This table summarizes calculated values of maximum atomic spin moment, distance to the site's neighbours and gap between filled and empty levels for 7 nitrogen-doped crystals that contain oxygen. Each value comes from PBEsol, as implemented in Quantum ESPRESSO.

| crystal | crystal structure | defect | max. spin moment of an atom (μB) | mean distance to neighbours (Å) | gap between filled and empty levels (eV) |
|---|---|---|---|---|---|
| ScInSi2O7 | C2 | N-doped, cell of 33 atoms | 0.47 | 1.68 | 0.664 |
| ZrO2 | P2_1/c | N-doped, cell of 24 atoms | 0.57 | 2.13 | 0.461 |
| BaSrO2 | P-6m2 | N-doped, cell of 36 atoms | 0.70 | 2.68 | 0.502 |
| Ba2TiPbO6 | Fm-3m | N-doped, cell of 30 atoms | 0.61 | 2.10 | 0.000 |
| KLaTi2O6 | Pmm2 | N-doped, cell of 40 atoms | 0.53 | 2.01 | 0.233 |
| MgZn2O3 | P3m1 | N-doped, cell of 24 atoms | 0.47 | 1.99 | 0.000 |
| SiO2 | C2 | N-doped, cell of 36 atoms | 0.50 | 1.68 | 0.645 |

Crystals with a larger maximum atomic spin moment tend to have a larger distance to the site's neighbours as well. An example of an exception is provided by N-doped SiO2 and N-doped MgZn2O3. The maximum atomic spin moment is larger for N-doped SiO2 (0.50 μB) than for N-doped MgZn2O3 (0.47 μB), but the distance to the site's neighbours is smaller for N-doped SiO2, at 1.68 Å against 1.99 Å.